Using VASP with r2SCAN, the density of states near the Fermi level and work function were calculated for 15 films that contain boron, and the table below presents them side by side. Before these calculations, the crystal structures had been relaxed with a different method, namely PBEsol.

<table>
<tr><th>crystal</th><th>crystal structure</th><th>film</th><th>DOS within 0.2 eV of the Fermi level (states/eV per atom)</th><th>work function (eV)</th></tr>
<tr><td>Ga2BSb2As(100)</td><td>Imm2</td><td>5.9 Å</td><td>0.128</td><td>4.7</td></tr>
<tr><td>InBSbN(11-20)</td><td>P3m1</td><td>5.4 Å</td><td>0.171</td><td>4.6</td></tr>
<tr><td>Hf5Ti2B14(10-11)</td><td>–</td><td>15 Å, Ti at the surface</td><td>0.185</td><td>4.7</td></tr>
<tr><td>Al3Cd2B10(11-20)</td><td>–</td><td>8 Å, Cd at the surface</td><td>0.208</td><td>4.3</td></tr>
<tr><td>B2AsN(010)</td><td>C2/m</td><td>4.0 Å</td><td>0.210</td><td>4.8</td></tr>
<tr><td>TaB(001)</td><td>–</td><td>8 Å, Ta at the surface</td><td>0.218</td><td>3.6</td></tr>
<tr><td>Zr2TiB6(10-11)</td><td>–</td><td>13 Å, Ti at the surface</td><td>0.223</td><td>4.7</td></tr>
<tr><td>LaRh2B2C(100)</td><td>I4/mmm</td><td>7.7 Å</td><td>0.306</td><td>3.9</td></tr>
<tr><td>LuB2(11-20)</td><td>–</td><td>10 Å, Lu at the surface</td><td>0.382</td><td>3.5</td></tr>
<tr><td>ZrB12(001)</td><td>Fm-3m</td><td>3.7 Å</td><td>0.477</td><td>6.1</td></tr>
<tr><td>V3B4(100)</td><td>Immm</td><td>5.9 Å</td><td>0.479</td><td>4.6</td></tr>
<tr><td>Ta3W2B5(001)</td><td>–</td><td>8 Å, W at the surface</td><td>0.487</td><td>4.1</td></tr>
<tr><td>LuNi2B2C(100)</td><td>I4/mmm</td><td>5.1 Å</td><td>0.496</td><td>4.3</td></tr>
<tr><td>FeNiB2(010)</td><td>Pmn2_1</td><td>10.2 Å</td><td>0.606</td><td>4.4</td></tr>
<tr><td>Co2AuRe3B3(100)</td><td>–</td><td>8 Å, Au at the surface</td><td>0.612</td><td>5.3</td></tr>
</table>

The work function does not appear to follow the density of states near the Fermi level in any clear way for these crystals. The density of states near the Fermi level ranges from 0.128 states/eV per atom for Ga2BSb2As(100) up to 0.612 states/eV per atom for Co2AuRe3B3(100), so these two crystals mark the lowest and the highest density of states near the Fermi level in the table. A close similarity in density of states near the Fermi level does not guarantee one in work function. ZrB12(001) (0.477 states/eV per atom) and V3B4(100) (0.479 states/eV per atom) are a case in point, with a work function of 6.1 eV and 4.6 eV.